VASP was used to compute the formation energy, lattice parameter a and minimum direct gap of 8 crystals of space group P321 that contain oxygen with r2SCAN. The table collects the results. No calculation went into the mean atomic mass. The formula determines it.

```
crystal  formation energy (eV/atom)  a (Å)  minimum direct gap (eV)  mean atomic mass (u)
CaCO3                        -2.451   4.99                     5.92                 20.02
SiGeO4                       -2.386   5.10                     4.63                 27.45
TiSiO4                       -3.115   5.25                     4.18                 23.32
TiGeO4                       -2.473   5.30                     4.35                 30.75
SnSiO4                       -2.199   5.30                     3.00                 35.13
HfSiO4                       -3.244   5.31                     5.11                 45.10
ZrSiO4                       -3.184   5.31                     5.16                 30.55
HfGeO4                       -2.606   5.41                     4.55                 52.52
```

- Crystals with a larger lattice parameter a mostly have a higher mean atomic mass as well. The rule is not strict, though.
- The tendency does not hold for ZrSiO4 and SnSiO4. With 5.31 Å against 5.30 Å, ZrSiO4 has the larger lattice parameter a, but with 30.55 u against 35.13 u, its mean atomic mass is lower.
- Similar lattice parameter a does not mean similar mean atomic mass. TiGeO4 and HfSiO4 show this, with a lattice parameter a of 5.30 Å and 5.31 Å but a mean atomic mass of 30.75 u and 45.10 u.
- At the top for lattice parameter a stands HfGeO4, with 5.41 Å. At the bottom stands CaCO3, with 4.99 Å.